We calculated the formation energy, volume per atom and density of 7 crystals that contain manganese with BLYP, using SIESTA, and collected the results in this table. The mean atomic mass column comes straight from the chemical formula, not from the calculations. With BLYP, calculated volumes are usually slightly too large, and the densities therefore slightly too low. Not all of these crystals are necessarily possible to make. Calculations of this kind can't tell, and some of them exist only on paper.

| crystal | structure | formation energy (eV/atom) | volume per atom (Å³) | mean atomic mass (u) | density (g/cm³) |
|---|---|---|---|---|---|
| HfMn4Al8 | I4/mmm | -0.3352 | 14.68 | 47 | 5.343 |
| MnFeCo2Ni2Pt2 | Pmmm | -0.1610 | 13.24 | 92 | 11.537 |
| Mn2FeSnO6 | R3 | -1.5391 | 11.53 | 38 | 5.479 |
| ZrMn4Al8 | I4/mmm | -0.3606 | 14.78 | 41 | 4.554 |
| TaMn4Al8 | I4/mmm | -0.2514 | 14.46 | 47 | 5.447 |
| MnCoNiPt | Pmmm | -0.1662 | 13.38 | 92 | 11.407 |
| TiMn4Al8 | I4/mmm | -0.3048 | 14.55 | 37 | 4.245 |

The largest volume per atom in the table belongs to ZrMn4Al8, at 14.78 Å³, and the smallest volume per atom belongs to Mn2FeSnO6, at 11.53 Å³. In most cases, the crystals with a larger volume per atom show a lower density. HfMn4Al8 doesn't follow this tendency: its volume per atom is larger than that of TiMn4Al8 (14.68 Å³ against 14.55 Å³), yet its density is higher (5.343 g/cm³ against 4.245 g/cm³). Why is HfMn4Al8 denser than TiMn4Al8 when its volume per atom is larger? Its mean atomic mass is 47 u, against 37 u for TiMn4Al8. Density is that mass divided by the volume per atom, so the heavier atoms decide it. For the 4 crystals that contain aluminium, the mean volume per atom comes to 14.62 Å³. The remaining crystals average 12.72 Å³.